### Calculated change in volume per atom, distance to the site's neighbours and substitution energy of point defects in crystals that contain hafnium

The table below lists the change in volume per atom, distance to the site's neighbours and substitution energy of 16 point defects in crystals that contain hafnium, calculated with PET-OMat-S+D3(BJ) in UPET.

```
crystal     crystal structure                      defect  change in volume (%)  mean distance to neighbours (Å)  substitution energy (eV)
HfTiPb2O6                P4mm  Al-doped, cell of 40 atoms                 0.149                            1.822                      -1.4
Sr2ZrHfO6                I4/m  Ca-doped, cell of 30 atoms                -0.921                            2.682                       0.3
HfTiO4                  I-4m2  Zr-doped, cell of 30 atoms                 0.303                            2.079                       0.4
HfS2                CdI2 type  Gd-doped, cell of 27 atoms                 2.697                            2.689                       0.5
ZrHfSe4                 P-3m1  La-doped, cell of 24 atoms                 3.653                            2.884                       0.5
ZrHfSnSe6                P3m1  Te-doped, cell of 36 atoms                 0.890                            2.870                       0.8
ZrHf2Se6                 C2/m  Te-doped, cell of 54 atoms                 0.603                            2.864                       0.8
Zr2HfS6                 P-3m1  Ti-doped, cell of 36 atoms                -1.332                            2.461                       1.1
HfTiCl8                    P2  Nb-doped, cell of 40 atoms                -0.083                            2.424                       1.8
HfO2                 P4_2/nmc  Gd-doped, cell of 24 atoms                 3.039                            2.296                       2.4
ZrHf2SeS5                P3m1  Sb-doped, cell of 36 atoms                 0.019                            2.938                       2.5
ZrHfSeS3                 P3m1   P-doped, cell of 24 atoms                -0.556                            2.570                       2.6
ZrHfTiS6                 P3m1   P-doped, cell of 36 atoms                -0.301                            2.566                       2.7
Hf3TiO8                 I-42m  Ta-doped, cell of 24 atoms                 0.138                            1.943                       2.9
Hf3TiSe3S5               P3m1  Bi-doped, cell of 48 atoms                 2.513                            2.740                       3.4
ZrHf3O8                 P-42m  In-doped, cell of 48 atoms                 1.345                            2.114                       6.7
```

For the crystals listed, the substitution energy varies without any clear dependence on the distance to the site's neighbours. The highest substitution energy belongs to In-doped ZrHf3O8 (6.7 eV), the lowest to Al-doped HfTiPb2O6 (-1.4 eV). Defect energies here are for neutral defects, with atoms exchanged with the pure elements.